### Net spin moment per atom, density of states near the Fermi level and degree of spin polarisation near the Fermi level across crystals that contain hafnium

This section reports the net spin moment per atom, density of states near the Fermi level and degree of spin polarisation near the Fermi level of 6 crystals that contain hafnium. The values were computed at the SCAN level using VASP 6.6.1. The geometries used here come from an earlier relaxation with r2SCAN. Mean atomic masses are taken from the formula of each crystal.

| crystal | structure | net moment per atom (μB) | DOS within 0.2 eV of the Fermi level (states/eV per atom) | degree of spin polarisation (%) | mean atomic mass (u) |
|---|---|---|---|---|---|
| Zr2HfCrN4 | C2/m | 0.285 | 0.3 | 0.9 | 59 |
| Hf2Ru3N5 | I4/mmm | 0.185 | 0.3 | 48.5 | 73 |
| Zr2HfVN4 | C2/m | 0.215 | 0.2 | 40.2 | 58 |
| HfCoIrSi2 | Cmme | 0.087 | 0.3 | 3.4 | 97 |
| HfCoPtSi2 | Cmme | 0.185 | 0.4 | 7.9 | 98 |
| HfCrN2 | P-3m1 | 0.593 | 0.2 | 21.7 | 65 |

The net spin moment per atom ranges from 0.087 μB for HfCoIrSi2 to 0.593 μB for HfCrN2. Crystals with a higher mean atomic mass tend to have a smaller net spin moment per atom. The tendency does not hold for HfCrN2 and Zr2HfVN4: HfCrN2 has the higher mean atomic mass, 65 u against 58 u, but a larger net spin moment per atom, 0.593 μB against 0.215 μB.